Table of maximum atomic spin moment and gap between filled and empty levels for point defects in crystals that contain germanium

Calculations with PBEsol in VASP gave the maximum atomic spin moment and gap between filled and empty levels of 6 point defects in crystals that contain germanium, which are listed in the table. All crystal structures came from an earlier relaxation with PBE.

\begin{tabular}{lrrrr}
\hline
crystal & crystal structure & defect & max. spin moment of an atom (μB) & gap between filled and empty levels (eV) \\
\hline
KAgGeF6 & F-43m & Sb-doped, cell of 36 atoms & 0.206 & 0.00 \\
SiGe & wurtzite & Ge vacancy, cell of 47 atoms & 0.000 & 0.00 \\
ZrHfGe2O8 & I-4 & Sb-doped, cell of 24 atoms & 0.219 & 0.00 \\
SiGe3O8 & P2/m & 12.5\% N & 0.550 & 0.35 \\
Si5GeN8 & Pm & C-doped, cell of 42 atoms & 0.347 & 0.50 \\
Li6MoGeO8 & P2 & 12.5\% F & 0.768 & 0.55 \\
\hline
\end{tabular}

A larger gap between filled and empty levels tended to go with a larger maximum atomic spin moment in this table. Not every pair followed it. C-doped Si5GeN8 had a larger gap between filled and empty levels than SiGe3O8 with 12.5% N (0.50 eV against 0.35 eV), but a maximum atomic spin moment of 0.347 μB, which was smaller than the 0.550 μB of SiGe3O8 with 12.5% N.